### Point defects in crystals that contain boron: density of states near the Fermi level and substitution energy

For 12 point defects in crystals that contain boron, the density of states near the Fermi level and substitution energy were calculated with PBE using VASP. The results are given below.

| crystal | crystal structure | defect | DOS within 0.4 eV of the Fermi level (states/eV per atom) | substitution energy (eV) |
|---|---|---|---|---|
| TaAlB4 | Pmmm | Pb-doped, cell of 24 atoms | 0.2 | 5.6 |
| LiB2C4 | Cmmm | Al-doped, cell of 28 atoms | 0.2 | 1.9 |
| Co2B | I4/mcm | C-doped, cell of 24 atoms | 1.0 | 1.9 |
| LaNiBN | P4/nmm | Zn-doped, cell of 32 atoms | 0.5 | 1.2 |
| YB2C2 | P4/mbm | Sc-doped, cell of 40 atoms | 0.2 | 0.5 |
| YB2 | P6/mmm | C-doped, −1% biaxial strain in the (0001) plane, cell of 24 atoms | 0.3 | 0.5 |
| Ga2InBP4 | P3m1 | Cd-doped, cell of 32 atoms | 0.1 | 0.4 |
| YScCo4B4 | P4/mmm | Hf-doped, cell of 40 atoms | 0.5 | 0.2 |
| LuNi2B2C | I4/mmm | Mn-doped, cell of 30 atoms | 0.3 | 0.1 |
| AlInB2P4 | R3m | Si-doped, cell of 32 atoms | 0.1 | 0.0 |
| Zr2CrB2 | P4/mbm | Hf-doped, cell of 30 atoms | 0.7 | −0.1 |
| InBP2 | R3m | Zn-doped, cell of 28 atoms | 0.1 | −1.0 |

Pb-doped TaAlB4 shows the highest substitution energy, 5.6 eV, while Zn-doped InBP2 shows the lowest substitution energy, −1.0 eV. Sorting by the density of states near the Fermi level does not bring the substitution energy into any recognizable order.

The defect energies refer to neutral defects and to exchange of atoms with the pure elements.